**Density and minimum direct gap of crystals that contain copper**

The following table gives the density and minimum direct gap of 6 crystals that contain copper, as calculated with PBE in SIESTA 5.4.2. As is usual for PBE, volumes came out slightly large and densities therefore slightly low. Whether all of these crystals could be prepared was not shown by the calculations, and several existed only in theory.

```
crystal               density (g/cm³)  minimum direct gap (eV)
AlGaCu2O4 (P-3m1)                5.49                      1.9
CuAg3I4 (R-3m)                   6.79                      0.4
GaCuSeS (I2_12_12_1)             4.80                      0.4
TiCdCu2S4 (I-42m)                4.19                      0.8
NaCuO2 (Cmc2_1)                  3.94                      1.2
AlCuSe2 (R-3m)                   4.49                      1.6
```

Of the crystals in the table, CuAg3I4 had the highest density, at 6.79 g/cm³, and NaCuO2 the lowest, at 3.94 g/cm³. Within this set of crystals, the density and the minimum direct gap showed no clear connection.